# Minimum direct gaps in a set of crystals that contain calcium

The table covers 6 crystals that contain calcium. Its columns give the minimum direct gaps, computed with HISS in the unnamed plane-wave code. The geometries come from an earlier relaxation with HSE06. Mean atomic mass comes from the chemical formula alone. No calculation was needed for it.

```
crystal,structure,mean atomic mass (u),minimum direct gap (eV)
CaWO4,I4_1/a,48.0,6.61
CaMoO4,I4_1/a,33.3,5.79
SrCa4O5,C2/m,32.8,6.34
Ca2Ge3O8,C2/m,32.8,6.45
CaF2,fluorite,26.0,10.79
Ca2PN3,Cmce,25.5,4.61
```

These crystals show no clear relation between mean atomic mass and minimum direct gap. The largest minimum direct gap belongs to CaF2, with 10.79 eV. The smallest minimum direct gap belongs to Ca2PN3, with 4.61 eV.